The table lists minimum optical phonon frequency and minimum direct gap for 9 crystals that contain bromine, calculated with PBE+D3(BJ) in SIESTA. The mean atomic mass follows directly from each formula and is not an output of the calculations.

```
crystal,mean atomic mass (u),min. optical phonon at Γ (cm⁻¹),minimum direct gap (eV)
Cs3BrCl2 (P-6m2),91.59,35,4.57
SbBr3 (C2/m),90.37,38,2.14
CuAg2Br3 (P-3m1),86.50,39,0.44
KSr2AsBr2 (P-6m2),74.84,49,0.82
Rb3BrCl2 (P-6m2),67.87,46,4.42
RbK5Br6 (C2/m),63.37,55,4.51
Na2CuBr3 (P-3m1),58.21,54,1.76
Li2CuBr3 (P-3m1),52.86,51,2.41
Li5BrCl4 (I4/mmm),25.64,69,6.26
```

No crystal in the table exceeds Li5BrCl4 in minimum optical phonon frequency (69 cm⁻¹), and none falls below Cs3BrCl2 (35 cm⁻¹). Crystals with a higher minimum optical phonon frequency tend to have a lower mean atomic mass. Not every pair fits. Although the minimum optical phonon frequency of RbK5Br6 is higher than that of Li2CuBr3 (55 cm⁻¹, 51 cm⁻¹), its mean atomic mass, 63.37 u, is higher than the 52.86 u of Li2CuBr3.